Results for films that contain antimony: band gap, ionisation energy and electron affinity

This table summarises the band gap, ionisation energy and electron affinity of 10 films that contain antimony. Each value comes from an r2SCAN calculation run in VASP 6.6.1. The geometries used here were obtained from an earlier relaxation with PBE.

```
crystal            crystal structure                    film  band gap (eV)  ionisation energy (eV)  electron affinity (eV)
NaSbO3(10-11)                    R-3                  18.0 Å           2.24                    6.64                    4.41
Al5SbAs3P(010)                  Imm2                   4.1 Å           1.65                    5.27                    3.62
GaInSbP(11-20)                  P3m1                   4.3 Å           1.65                    5.46                    3.81
KSbS2(001)                      C2/c                  14.8 Å           1.64                    4.93                    3.29
BiSbSe3(100)                    Pnma                  11.6 Å           1.20                    5.53                    4.33
AlGaSbP(11-20)                   R3m                   8.3 Å           1.19                    5.24                    4.05
In2SbAs(11-20)                  P3m1                   9.0 Å           1.16                    5.12                    3.97
Al2InSb2As(11-20)               P3m1                   8.7 Å           1.13                    5.10                    3.98
Al4InSb5(11-20)                  R3m                   8.9 Å           1.03                    5.04                    4.02
Al4Ga2Sb3As3(100)                  –  8 Å, Sb at the surface           0.84                    4.87                    4.03
```

- Of the crystals listed, NaSbO3(10-11) has the largest band gap (2.24 eV) and Al4Ga2Sb3As3(100) the smallest (0.84 eV).
- On the whole, the ionisation energy tends to rise with the band gap.
- Compare KSbS2(001) with In2SbAs(11-20): the former has the larger band gap, at 1.64 eV against 1.16 eV, but its ionisation energy of 4.93 eV is lower than the 5.12 eV of In2SbAs(11-20).